The table lists defect formation energy, maximum shift of a host atom and outward shift of the neighbours for 15 nitrogen vacancies, calculated with SevenNet-0 in SevenNet 0.13.0.

```
crystal	crystal structure	defect	defect formation energy (eV)	max. shift of a host atom (Å)	mean outward shift of neighbours (Å)
Hf3TiC3N	R3m	N vacancy, cell of 31 atoms	3.436	0.1	0.047
Al5GaN6	P31m	N vacancy (site 1 of 3), cell of 35 atoms	6.024	0.0	-0.009
ZrHf3Nb2N6	P3m1	N vacancy (site 1 of 6), cell of 35 atoms	3.353	0.1	0.011
HfTi2N3	I4/mmm	N vacancy (next to 1 Hf and 5 Ti), cell of 29 atoms	2.910	0.1	0.041
ScN	rock salt	N vacancy, cell of 31 atoms	3.480	0.1	0.131
In3P2N	P3m1	N vacancy, +0.8% biaxial strain in the (0001) plane, cell of 23 atoms	-0.420	0.5	-0.051
GeSn5N8	F-43m	N vacancy (next to 4 Sn), cell of 27 atoms	0.922	0.2	-0.021
ZrHfN2	Pm	N vacancy (site 1 of 6), cell of 23 atoms	3.173	0.1	-0.012
Hf2AlN	P6_3/mmc	N vacancy, cell of 31 atoms	4.045	0.1	0.058
ZrHfN2O	Cm	N vacancy (site 4 of 6), cell of 29 atoms	3.731	0.2	0.048
NbVN2	Pmma	N vacancy (next to 2 Nb and 4 V), cell of 31 atoms	1.526	0.2	0.072
ZrHfTiN3	Imm2	N vacancy (site 1 of 3), cell of 29 atoms	2.936	0.1	0.004
ZnIn6GeN8	P3m1	N vacancy (site 3 of 4), cell of 31 atoms	0.947	0.2	-0.031
TaNb4N5	P-6m2	N vacancy (site 3 of 3), cell of 39 atoms	3.180	0.0	0.018
ZrHfCrN3	P3m1	N vacancy (next to 3 Cr and 3 Hf), cell of 35 atoms	2.115	0.2	-0.077
```

In most cases, the higher the defect formation energy, the smaller the maximum shift of a host atom. Against the tendency: defect formation energy 3.731 eV for the N vacancy in ZrHfN2O and 2.910 eV for the N vacancy in HfTi2N3, maximum shift of a host atom 0.2 Å and 0.1 Å. The maximum shift of a host atom of the N vacancy in ZrHfN2O is thus larger despite its higher defect formation energy. Of the crystals listed, the N vacancy in Al5GaN6 has the highest defect formation energy and the N vacancy in In3P2N the lowest. Neutral defects only. The reference for exchanged atoms is the pure elements.